Calculated maximum zone-centre phonon frequency without LO shift and volume per atom for crystals that contain titanium

Using SevenNet 0.13.0 with SevenNet-l3i5, we calculated the maximum zone-centre phonon frequency without LO shift and volume per atom of 10 crystals that contain titanium. The table summarises these values.

\begin{tabular}{lrr}
\hline
crystal & max. phonon at Γ, no LO shift (cm⁻¹) & volume per atom (Å³) \\
\hline
TiMoCN (R3m) & 731.20 & 10.21 \\
TiTaSiC3 (Imm2) & 683.61 & 10.22 \\
TiNb2RuO8 (P2/m) & 669.90 & 11.58 \\
Ti2VMo2N5 (R3m) & 607.50 & 9.70 \\
LaTi2BiO6 (R32) & 598.60 & 12.40 \\
Hf2TiCN2 (P3m1) & 562.19 & 11.36 \\
TiPbN2 (P-6m2) & 429.08 & 14.67 \\
TiMoP2 (Imm2) & 375.00 & 14.86 \\
Ti3CoSi8 (Pm-3m) & 374.59 & 16.44 \\
Ti2InS4I (P4/mmm) & 303.86 & 26.98 \\
\hline
\end{tabular}

TiMoCN has the highest maximum zone-centre phonon frequency without LO shift of the table, 731.20 cm⁻¹. At the other end is Ti2InS4I, with 303.86 cm⁻¹. Crystals with a larger volume per atom mostly have a lower maximum zone-centre phonon frequency without LO shift, although this is a tendency rather than a strict rule. Compare TiTaSiC3 with Ti2VMo2N5. Although the volume per atom of TiTaSiC3 (10.22 Å³) is larger than that of Ti2VMo2N5 (9.70 Å³), the maximum zone-centre phonon frequency without LO shift of TiTaSiC3 (683.61 cm⁻¹) is higher than that of Ti2VMo2N5 (607.50 cm⁻¹). The 3 crystals that contain carbon have a mean maximum zone-centre phonon frequency without LO shift of 659.00 cm⁻¹, while the others have a mean of 479.79 cm⁻¹.